Calculations with PBEsol, performed in VASP 6.6.1, provide the density and Fermi velocity of the 15 crystals of space group R3m gathered in the following table.

| crystal | density (g/cm³) | mean Fermi velocity (×10⁵ m/s) |
|---|---|---|
| AlTlPN | 6.7 | 5.7 |
| ZnIrAs2 | 8.0 | 5.7 |
| NiCu2Ag | 9.7 | 5.4 |
| VGe2B | 6.3 | 5.1 |
| HfTiSiC | 7.9 | 4.8 |
| AlBSbAs | 4.7 | 4.7 |
| NaMoSO | 5.2 | 4.6 |
| ZnSnAsN | 6.0 | 4.3 |
| AlAuTe2 | 6.6 | 3.9 |
| ZrWSiC | 9.2 | 3.6 |
| ZnCoTe2 | 6.3 | 3.5 |
| VGaGeC | 5.6 | 2.7 |
| HfCrNO | 10.6 | 2.5 |
| HfTiSi | 7.6 | 2.5 |
| ZnFeTe2 | 5.8 | 1.3 |

The highest density in the table belongs to HfCrNO (10.6 g/cm³), and the lowest to AlBSbAs (4.7 g/cm³). The Fermi velocity does not follow the density in any recognizable way across these crystals.